Here are 11 crystals of space group P4_2/mnm with their density of states near the Fermi level, mean nearest-neighbour distance and band gap. The values were calculated with PBEsol, using GPAW 26.7.0. The mean atomic mass is not a result of the calculations. It follows directly from the formula.

| crystal | DOS within 0.2 eV of the Fermi level (states/eV per atom) | mean nearest-neighbour distance (Å) | band gap (eV) | mean atomic mass (u) |
|---|---|---|---|---|
| Ir | 1.1 | 2.64 | 0.000 | 192.22 |
| Au2C | 0.7 | 2.13 | 0.000 | 135.32 |
| WSe2 | 0.6 | 2.48 | 0.000 | 113.93 |
| WS2 | 0.5 | 2.36 | 0.000 | 82.65 |
| BiO2 | 0.4 | 2.22 | 0.000 | 80.33 |
| SbO2 | 0.3 | 2.13 | 0.000 | 51.25 |
| Zn2C | 0.1 | 2.01 | 0.000 | 47.59 |
| NbO2 | 0.5 | 2.01 | 0.000 | 41.63 |
| AsO2 | 0.3 | 1.99 | 0.000 | 35.64 |
| CuF2 | 0.4 | 2.01 | 0.000 | 33.85 |
| VO2 | 0.5 | 1.91 | 0.000 | 27.65 |

Of the crystals in the table, Ir has the largest mean nearest-neighbour distance (2.64 Å) and VO2 the smallest mean nearest-neighbour distance (1.91 Å). On the whole, the mean atomic mass goes up with the mean nearest-neighbour distance: where the mean nearest-neighbour distance is larger, the mean atomic mass is mostly higher too.

Compare WS2 with Au2C: the mean nearest-neighbour distance is 2.36 Å for WS2 and 2.13 Å for Au2C, so WS2 has the larger mean nearest-neighbour distance. Even so, its mean atomic mass of 82.65 u is lower than the 135.32 u of Au2C. Take AsO2 1.99 Å, SbO2 2.13 Å, BiO2 2.22 Å. Only one element is replaced each time, by the next one down the same group, and the mean nearest-neighbour distance goes up at each step.